## Density of states near the Fermi level and substitution energy of point defects in crystals that contain tungsten

We calculated the density of states near the Fermi level and substitution energy of 11 point defects in crystals that contain tungsten with r2SCAN+rVV10, using VASP, and collected the results in the table.

```
crystal    crystal structure                      defect  DOS within 0.4 eV of the Fermi level (states/eV per atom)  substitution energy (eV)
WMoSi3Ge                P4mm  Sn-doped, cell of 24 atoms                                                        0.1                     1.817
NbW2SnS8               P-6m2  Se-doped, cell of 36 atoms                                                        0.2                     0.480
NbW3Se8                P-6m2   I-doped, cell of 36 atoms                                                        0.3                     1.709
Nb2WMoSe8               Pmm2  Cl-doped, cell of 24 atoms                                                        0.3                    -1.246
TaWMo2S8                Pmm2  Cl-doped, cell of 24 atoms                                                        0.3                     0.767
W2N3                P6_3/mmc   S-doped, cell of 40 atoms                                                        0.3                    -1.649
TaWMo2Se8              P-6m2  Hf-doped, cell of 36 atoms                                                        0.3                    -0.880
TaWSe4                 P-6m2  Mo-doped, cell of 24 atoms                                                        0.4                    -0.461
NbWTe3S                 P3m1  Sb-doped, cell of 24 atoms                                                        0.4                     0.832
Zr2TiWTe8                P-1  Ta-doped, cell of 36 atoms                                                        0.5                     1.693
NbWTe2S2               P-6m2  In-doped, cell of 24 atoms                                                        0.6                     2.882
```

Sorting by substitution energy does not sort the crystals by density of states near the Fermi level in any clear way, so the two seem unrelated in this table. In-doped NbWTe2S2 has the highest substitution energy, 2.882 eV, and S-doped W2N3 the lowest, -1.649 eV. Mean substitution energy: 1.802 eV for the 3 crystals that contain tellurium, 0.067 eV for all others.